## Antimony-doped crystals: distance to the site's neighbours and change in volume per atom

Here we look at 6 antimony-doped crystals. Their distance to the site's neighbours and change in volume per atom were calculated with PBE in the unnamed code and are given in the table.

| crystal | crystal structure | defect | mean distance to neighbours (Å) | change in volume (%) |
|---|---|---|---|---|
| Bi2Te | P-3m1 | Sb-doped, cell of 36 atoms | 3.3006 | −0.3 |
| CoNi3Si8 | Pmmm | Sb-doped, cell of 24 atoms | 2.4808 | 4.6 |
| Si5Ge3 | P-43m | Sb-doped, cell of 64 atoms | 2.5928 | 0.8 |
| ZrTi2Pb3O9 | Cmm2 | Sb-doped, cell of 30 atoms | 1.9562 | 3.5 |
| Mg3Zn2O5 | R-3m | Sb-doped, cell of 40 atoms | 2.2810 | 5.4 |
| Zn3Be2Te3Se2 | R3m | Sb-doped, cell of 30 atoms | 2.5723 | −0.5 |

Of the crystals in the table, Sb-doped Mg3Zn2O5 has the largest change in volume per atom, at 5.4 %, and Sb-doped Zn3Be2Te3Se2 has the smallest change in volume per atom, at −0.5 %. The change in volume per atom and the distance to the site's neighbours mostly move in opposite directions here. Sb-doped Bi2Te and Sb-doped Zn3Be2Te3Se2 go against this. Although Sb-doped Bi2Te has the larger change in volume per atom of the two, −0.3 % against −0.5 %, its distance to the site's neighbours is larger, 3.3006 Å against 2.5723 Å.